Worked example: the lattice parameter a and density of crystals with the rock-salt structure

The following table gives calculated values for the lattice parameter a and density of 7 crystals with the rock-salt structure. The calculations were carried out in VASP 6.6.1 with revTPSS. The mean atomic mass given in the table is not a result of the calculations. It follows directly from the chemical formula.

| crystal | a (Å) | mean atomic mass (u) | density (g/cm³) |
|---|---|---|---|
| LuBi | 6.160 | 191.97 | 10.91 |
| YO | 4.796 | 52.45 | 6.32 |
| NbN | 4.443 | 53.46 | 8.09 |
| NiSe | 4.920 | 68.83 | 7.68 |
| GdBi | 6.321 | 183.12 | 9.63 |
| SiC | 4.030 | 20.05 | 4.07 |
| InAs | 5.663 | 94.87 | 6.94 |

Of the crystals in the table, GdBi has the largest lattice parameter a, 6.321 Å, and SiC has the smallest, 4.030 Å. In most cases, a crystal whose lattice parameter a is larger also has a mean atomic mass that is higher. The trend does not hold for YO and NbN. Although the lattice parameter a of YO is larger (4.796 Å compared with 4.443 Å), its mean atomic mass of 52.45 u is lower than the 53.46 u of NbN.